Computed work function and density of states near the Fermi level of films with (110) faces

The work function and density of states near the Fermi level shown here for 8 films with (110) faces were obtained by calculation, with HSE06 as the method and the unnamed code as the program. The structures used here were not relaxed with the same method. They had been relaxed earlier with r2SCAN.

```
crystal        crystal structure   film  work function (eV)  DOS within 0.2 eV of the Fermi level (states/eV per atom)
TiSi2(110)                  Fddd  4.1 Å               3.841                                                      0.174
AlPd(110)                  P2_13  6.9 Å               4.620                                                      0.311
WP2(110)                    C2/m  8.7 Å               4.994                                                      0.321
TiAlCu2(110)             Heusler  8.4 Å               4.623                                                      0.422
Al4Ni5Cu(110)             P4/mmm  6.1 Å               4.819                                                      0.435
Ta2Ni3(110)               P4/nmm  6.6 Å               4.656                                                      0.453
VRu(110)               CsCl type  4.2 Å               4.807                                                      0.711
Ti4Al5Ag(110)             P4/mmm  6.0 Å               4.176                                                      0.777
```

Between the density of states near the Fermi level and the work function there is no clear relation in this table. No crystal in the table exceeds Ti4Al5Ag(110) in density of states near the Fermi level, which reaches 0.777 states/eV per atom there, and none falls below TiSi2(110), at 0.174 states/eV per atom.